## Crystals of two elements: calculated minimum direct gaps

For 10 crystals of two elements, the minimum direct gaps were calculated with G0W0@PBE using ABINIT, and the results are collected in the table. Before these calculations, the structures were relaxed with r2SCAN. Unlike the other columns, the mean atomic mass did not come from the calculations. It followed directly from the formula.

| crystal | structure | minimum direct gap (eV) | mean atomic mass (u) |
|---|---|---|---|
| AlN | NiAs type | 6.56 | 20 |
| AlN | P6_3/mmc | 4.77 | 20 |
| AlSb | wurtzite | 1.52 | 74 |
| Cu2O | Pn-3m | 1.13 | 48 |
| GaP | zinc blende | 2.59 | 50 |
| HgSe | P3_121 | 1.74 | 140 |
| TiO2 | P4_2/nmc | 3.95 | 27 |
| Li2Se | antifluorite | 4.91 | 31 |
| RuP2 | Pnnm | 1.43 | 54 |
| AlP | wurtzite | 3.29 | 29 |

- The minimum direct gap ranged from 1.13 eV for Cu2O to 6.56 eV for AlN (NiAs type), so these two crystals had the smallest and the largest minimum direct gap in the set.
- The minimum direct gap and the mean atomic mass mostly ran in opposite directions: crystals with a larger minimum direct gap generally showed a lower mean atomic mass.
- HgSe did not follow this tendency. Its minimum direct gap was larger than that of Cu2O (1.74 eV against 1.13 eV), yet its mean atomic mass was higher, at 140 u against 48 u.
- Likewise, TiO2 had a mean atomic mass of 27 u while Li2Se had one of 31 u, which was higher, even though Li2Se had the larger minimum direct gap (4.91 eV against 3.95 eV).